## Volume per atom, elastic constant C11 and elastic constant C44 of crystals of space group P4/mmm

The volume per atom, elastic constant C11 and elastic constant C44 in the following table were computed in LAMMPS with EAM, for 16 crystals of space group P4/mmm.

| crystal | volume per atom (Å³) | C11 (GPa) | C44 (GPa) |
|---|---|---|---|
| CoPt | 12.88 | 346.4 | 97 |
| FeCo2Pt3 | 12.86 | 337.2 | 95 |
| FePt2Mo | 14.27 | 317.0 | 70 |
| Fe3Pd2Pt | 13.16 | 284.5 | 87 |
| Ni3Pd | 12.01 | 259.3 | 88 |
| Fe6CoPt5 | 12.51 | 256.1 | 89 |
| CoNi9Pt2 | 11.26 | 256.0 | 109 |
| Fe6Ni5Pt | 11.55 | 243.8 | 100 |
| FeCoNi5Pt | 11.24 | 237.6 | 113 |
| Fe2NiCu | 11.65 | 230.2 | 87 |
| Fe8Co7Ni | 11.39 | 209.9 | 126 |
| Fe5Co4Ni | 11.40 | 203.1 | 124 |
| AlFe2Co3 | 11.91 | 195.9 | 103 |
| TiTaAl5Co | 16.04 | 135.3 | 42 |
| TaAl5CuW | 16.08 | 125.6 | 44 |
| TiAg2Au | 17.52 | 119.8 | 55 |

Of all the crystals here, TiAg2Au has the largest volume per atom (17.52 Å³), while FeCoNi5Pt has the smallest (11.24 Å³). There is a general tendency for the elastic constant C44 to fall as the volume per atom rises, though not in every case. CoPt and Fe2NiCu go against this. The volume per atom of CoPt is larger (12.88 Å³ against 11.65 Å³), but its elastic constant C44 is higher than that of Fe2NiCu (97 GPa against 87 GPa).